# Results for point defects in crystals that contain tellurium: change in volume per atom and distance to the site's neighbours

Each row gives the calculated change in volume per atom and distance to the site's neighbours for one of 10 point defects in crystals that contain tellurium. The calculations used MACE-MPA-0, run in MACE.

| crystal | crystal structure | defect | change in volume (%) | mean distance to neighbours (Å) |
|---|---|---|---|---|
| ReMoTe2S2 | Imm2 | 25% Bi | 1.7 | 2.94 |
| Mg3Te2S | P3m1 | As-doped, cell of 24 atoms | 0.2 | 2.54 |
| Ge4Te3Se | Pmc2_1 | 6.25% Sb | 0.9 | 2.73 |
| Cd8Te3SeS4 | P3m1 | 25% P | -0.1 | 2.54 |
| Cd2HgTe3 | P3m1 | P-doped, cell of 24 atoms | -3.3 | 2.54 |
| Ba2CuTeO2 | P4/mmm | In-doped, cell of 24 atoms | 4.0 | 2.22 |
| HgCdTe2 | R3m | Sb-doped, cell of 28 atoms | -0.3 | 2.81 |
| ZnTe | zinc blende | 12.5% Al | -0.9 | 2.68 |
| Cd3TeSe2 | P3m1 | Sb-doped, cell of 24 atoms | 0.0 | 2.79 |
| Hg2TeS | P-4m2 | 12.5% Br, −0.5% biaxial strain in the (001) plane | 1.3 | 3.09 |

The largest change in volume per atom in the table belongs to In-doped Ba2CuTeO2 (4.0 %), the smallest to P-doped Cd2HgTe3 (-3.3 %). Knowing the change in volume per atom of a crystal in this table says little about its distance to the site's neighbours. Averaged over the 4 crystals that contain cadmium, the change in volume per atom is -0.9 %. The remaining crystals average 1.2 %.